Computed values of minimum direct gaps for crystals of three elements

In the table that follows, 11 crystals of three elements are listed together with their minimum direct gaps, as calculated with LDA in SIESTA. All calculations were performed on structures that had been relaxed with PBE beforehand. No calculation enters the mean atomic mass, which is fixed by the formula of each crystal.

```
crystal   structure  minimum direct gap (eV)  mean atomic mass (u)
Sc3GaN4        Pmmm                    0.407                 32.58
LiAgO         P-42m                    0.803                 43.60
Sc3Ga2N5       R-3m                    0.972                 34.43
HfGeO4         Cmmm                    1.236                 52.52
Al2InN3        P3m1                    1.279                 35.13
AlInS3          R3c                    1.337                 47.60
Ag2SO4         Fddd                    1.342                 44.54
Ge2SiN4      P2_1/m                    2.773                 32.77
LiNbO3          R3c                    3.415                 29.57
YClO         P4/nmm                    5.024                 46.79
ZrSiO4        F-43m                    5.189                 30.55
```

The values of the minimum direct gap extend from 0.407 eV, obtained for Sc3GaN4, up to 5.189 eV, obtained for ZrSiO4. No clear relation between the mean atomic mass and the minimum direct gap can be discerned in this table.

The comparison of AlInS3 with YClO is instructive. With a mean atomic mass of 47.60 u and 46.79 u, respectively, the two are almost alike in this respect, but their minimum direct gaps of 1.337 eV and 5.024 eV are clearly distinct. The 6 crystals that contain oxygen have a mean minimum direct gap of 2.835 eV, while the mean for the remaining crystals is 1.354 eV.